## Calculated distance to the site's neighbours and maximum atomic spin moment of point defects in crystals that contain rhodium

We calculated the distance to the site's neighbours and maximum atomic spin moment of 9 point defects in crystals that contain rhodium with PBEsol, using VASP. The results are given in the table.

```
crystal    crystal structure                      defect  mean distance to neighbours (Å)  max. spin moment of an atom (μB)
Al2RhRu               P4/mmm                      25% Mn                            2.604                               2.6
Co3Rh3Ru2               P3m1                    8.33% Zn                            2.613                               1.7
AlCo2Rh                 Pmmm                    12.5% Ag                            2.614                               1.1
RhRu7                  P-6m2                    3.57% Mn                            2.645                               1.5
Co7Ag3Rh2               P3m1                    4.76% Al                            2.649                               1.8
Rh3Ru7                  P3m1                    11.1% Fe                            2.656                               2.3
Al3NiPtRh               P4mm                    8.33% Fe                            2.701                               2.9
Al2CoRh               P4/mmm                      25% Pd                            2.729                               0.4
Rh3Pb2Se2               R-3m  Mn-doped, cell of 28 atoms                            2.893                               4.3
```

The maximum atomic spin moment ranges from 0.4 μB for Al2CoRh with 25% Pd to 4.3 μB for Mn-doped Rh3Pb2Se2. We find no clear link between the maximum atomic spin moment and the distance to the site's neighbours here. The 4 crystals that contain cobalt have a mean maximum atomic spin moment of 1.2 μB. The others have a mean of 2.7 μB.